For 11 point defects in crystals that contain tellurium, the distance to the site's neighbours and change in volume per atom given here were obtained from calculations with r2SCAN+rVV10, performed in the unnamed plane-wave code.

```
crystal      crystal structure                      defect  mean distance to neighbours (Å)  change in volume (%)
PbTe                 rock salt                     3.7% Re                           2.7810                 -1.67
Hf2Te3Se                  P3m1  As-doped, cell of 24 atoms                           2.6130                  0.72
Mo2Te3S                     Cm                     8.33% P                           2.4087                 -2.80
Sn3Te4                    R-3m  Bi-doped, cell of 28 atoms                           3.1411                  1.07
SnSb2Te2Se2                R3m  Li-doped, cell of 28 atoms                           2.5568                 -2.10
HgTe               zinc blende  Ni-doped, cell of 32 atoms                           2.5140                 -2.52
ZnAg2GeTe4                 I-4   V-doped, cell of 32 atoms                           2.5824                 -0.33
LiGaTe2                    R3m                    7.69% Hg                           2.8405                  1.12
W3MoTe4Se4                  Pm  Sb-doped, cell of 24 atoms                           2.9346                  2.38
GeTe                       R3m  As-doped, cell of 32 atoms                           2.8510                 -1.78
Sn2Pb4Te5Se               P3m1  Sb-doped, cell of 36 atoms                           3.0441                 -0.12
```

The change in volume per atom and the distance to the site's neighbours vary largely in the same direction: a larger change in volume per atom usually coincides with a larger distance to the site's neighbours. A counterexample is provided by As-doped Hf2Te3Se and As-doped GeTe. With a change in volume per atom of 0.72 %, As-doped Hf2Te3Se exceeds the -1.78 % of As-doped GeTe in this respect, yet its distance to the site's neighbours is smaller: 2.6130 Å, as opposed to 2.8510 Å for As-doped GeTe. The values of the distance to the site's neighbours span the interval between 2.4087 Å, found for Mo2Te3S with 8.33% P, and 3.1411 Å, found for Bi-doped Sn3Te4.